Below we give the lattice parameter a, density and formation energy for 12 crystals with the Heusler structure, as calculated with vdW-DF-cx in SIESTA 5.4.2. The mean atomic mass does not come from the calculations but follows directly from the formula.

```json
[
  {"crystal": "NaLi2P", "a (Å)": 6.31, "density (g/cm³)": 1.796, "mean atomic mass (u)": 17.0, "formation energy (eV/atom)": -0.581},
  {"crystal": "Li2CuP", "a (Å)": 5.84, "density (g/cm³)": 3.612, "mean atomic mass (u)": 27.1, "formation energy (eV/atom)": -0.277},
  {"crystal": "NaLi2As", "a (Å)": 6.48, "density (g/cm³)": 2.730, "mean atomic mass (u)": 27.9, "formation energy (eV/atom)": -0.629},
  {"crystal": "Li2CuAs", "a (Å)": 6.01, "density (g/cm³)": 4.673, "mean atomic mass (u)": 38.1, "formation energy (eV/atom)": -0.300},
  {"crystal": "NaLi2Sb", "a (Å)": 6.87, "density (g/cm³)": 3.254, "mean atomic mass (u)": 39.7, "formation energy (eV/atom)": -0.612},
  {"crystal": "Li2CuSb", "a (Å)": 6.30, "density (g/cm³)": 5.294, "mean atomic mass (u)": 49.8, "formation energy (eV/atom)": -0.248},
  {"crystal": "LiNi2Sn", "a (Å)": 5.99, "density (g/cm³)": 7.517, "mean atomic mass (u)": 60.8, "formation energy (eV/atom)": -0.205},
  {"crystal": "Li2CuBi", "a (Å)": 6.44, "density (g/cm³)": 7.113, "mean atomic mass (u)": 71.6, "formation energy (eV/atom)": -0.168},
  {"crystal": "LiLuCu2", "a (Å)": 6.38, "density (g/cm³)": 7.913, "mean atomic mass (u)": 77.3, "formation energy (eV/atom)": -0.030},
  {"crystal": "LuNi2Sn", "a (Å)": 6.34, "density (g/cm³)": 10.720, "mean atomic mass (u)": 102.8, "formation energy (eV/atom)": -0.513},
  {"crystal": "LuInCu2", "a (Å)": 6.47, "density (g/cm³)": 10.236, "mean atomic mass (u)": 104.2, "formation energy (eV/atom)": -0.318},
  {"crystal": "LuTlCu2", "a (Å)": 6.51, "density (g/cm³)": 12.171, "mean atomic mass (u)": 126.6, "formation energy (eV/atom)": -0.151}
]
```

A higher density mostly goes with a higher mean atomic mass in this set. Compared with NaLi2As, Li2CuP has a higher density (3.612 g/cm³ against 2.730 g/cm³), yet a lower mean atomic mass (27.1 u against 27.9 u), contrary to the trend.

A larger volume per atom explains why NaLi2As is less dense than Li2CuP even with heavier atoms. Its 17.002 Å³ per atom exceeds the 12.457 Å³ of Li2CuP, and density depends on mean atomic mass divided by volume per atom. The density ranges from 1.796 g/cm³ for NaLi2P to 12.171 g/cm³ for LuTlCu2. We split the table into the 9 crystals that contain lithium and the others. Their mean density is 4.878 g/cm³ and 11.042 g/cm³, respectively.